Calculated density of states near the Fermi level, volume per atom and density for crystals of the Cu3Au type

For 10 crystals of the Cu3Au type, the density of states near the Fermi level, volume per atom and density were computed at the r2SCAN+D3(BJ) level with VASP 6.6.1. The values are given in the table. The mean atomic mass in the table was obtained directly from the formula and not from the calculations.

```
crystal	DOS within 0.2 eV of the Fermi level (states/eV per atom)	mean atomic mass (u)	volume per atom (Å³)	density (g/cm³)
La3Al	1.3	110.9	30.24	6.1
La3In	1.4	132.9	31.92	6.9
La3Sn	1.4	133.9	31.32	7.1
LaIn3	0.5	120.8	26.56	7.6
La3Pb	1.4	156.0	31.98	8.1
La3Tl	1.4	155.3	31.76	8.1
MgAg3	0.3	87.0	17.04	8.5
Ag3Sn	0.3	110.6	18.35	10.0
LaPb3	0.6	190.1	29.54	10.7
Ag3Au	0.3	130.1	16.94	12.8
```

Among these crystals, the volume per atom was largest for La3Pb, with 31.98 Å³, and smallest for Ag3Au, with 16.94 Å³. A higher density of states near the Fermi level was, as a rule, accompanied by a larger volume per atom. Grouping the crystals showed a mean volume per atom of 30.47 Å³ for the 7 that contain lanthanum, against 17.44 Å³ for all others.